For 8 crystals that contain oxygen, the table gives the Poisson's ratio, volume per atom and lattice thermal conductivity at 300 K as calculated with PET-OMat-S in UPET.

| crystal | Poisson's ratio | volume per atom (Å³) | lattice thermal conductivity at 300 K (W/(m K)) |
|---|---|---|---|
| AlBO3 (R-3c) | 0.24 | 8.140 | 35.1 |
| Mg3Zn2O5 (R-3m) | 0.27 | 9.871 | 7.0 |
| LiTaO3 (R3c) | 0.22 | 10.826 | 5.8 |
| LaAlO3 (R-3c) | 0.24 | 11.140 | 6.9 |
| HfO2 (Pca2_1) | 0.27 | 11.248 | 8.2 |
| GaIn2Cu3O6 (C2/m) | 0.34 | 13.222 | 11.9 |
| ScIn2Cu3O6 (C2/m) | 0.34 | 13.879 | 11.4 |
| Ba2TiSnO6 (P4mm) | 0.23 | 14.111 | 5.3 |

Crystals with a higher Poisson's ratio tend to have a higher lattice thermal conductivity at 300 K as well. A counterexample is Mg3Zn2O5, whose Poisson's ratio of 0.27 is higher than the 0.24 of AlBO3, while its lattice thermal conductivity at 300 K, 7.0 W/(m K), is lower than the 35.1 W/(m K) found for AlBO3.